Crystals of four elements: calculated minimum direct gaps

Listed below are 12 crystals of four elements together with their minimum direct gaps, as calculated with WC in Elk. All structures were first relaxed with PBE and then used as they were. It should be kept in mind that the mean atomic mass follows from the formula alone and is not a computed result.

```
crystal,minimum direct gap (eV),mean atomic mass (u)
BaSrHf2O6 (P4/mmm),3.774,68
GaInCu2O4 (P-3m1),0.782,47
AlGaCu2O4 (P-3m1),1.877,36
CsPbI2Cl (Pmmm),2.344,126
CsSnI2Cl (Pmmm),1.731,108
CsLiBrCl (R3m),4.116,64
Al2GaAs2P (P3m1),1.143,51
YScGaN3 (P3m1),1.776,41
Cs2InAgCl6 (Fm-3m),0.877,70
Al3SbAsP (P3m1),0.519,51
K2Ca2AsP (P4mm),1.521,44
CaTiSeO2 (P4/mmm),1.094,40
```

Of the crystals in the table, CsLiBrCl has the largest minimum direct gap, at 4.116 eV, and Al3SbAsP the smallest, at 0.519 eV. No clear connection between the minimum direct gap and the mean atomic mass emerges from these data. If we separate out the 3 crystals that contain phosphorus, their mean minimum direct gap comes to 1.061 eV, while the rest average 2.041 eV.